Crystals with the rock-salt structure: density and volume per atom

Using BLYP+D3(BJ) in the unnamed code, we calculated the density and volume per atom of 13 crystals with the rock-salt structure, and the results are listed below. Unlike the other columns, the mean atomic mass comes straight from the formula rather than from the calculations.

| crystal | mean atomic mass (u) | density (g/cm³) | volume per atom (Å³) |
|---|---|---|---|
| KBr | 60 | 2.9 | 34.22 |
| SnTe | 123 | 6.4 | 31.98 |
| YSb | 105 | 6.1 | 28.59 |
| SnAs | 97 | 6.7 | 23.93 |
| MgSe | 52 | 4.4 | 19.53 |
| MnSe | 67 | 6.2 | 18.01 |
| CaO | 28 | 3.4 | 13.51 |
| CdO | 64 | 8.0 | 13.34 |
| TaN | 97 | 15.3 | 10.60 |
| CoO | 37 | 6.4 | 9.65 |
| NiO | 37 | 6.6 | 9.35 |
| MgO | 20 | 3.7 | 9.09 |
| TiH | 24 | 4.8 | 8.40 |

In most cases, the crystals with a larger volume per atom also show a higher mean atomic mass. Exceptions exist. Take MgSe: its volume per atom, 19.53 Å³, is larger than that of TaN, 10.60 Å³. Yet its mean atomic mass, 52 u, is lower than that of TaN, 97 u. The largest volume per atom in the table belongs to KBr (34.22 Å³). The smallest volume per atom belongs to TiH (8.40 Å³).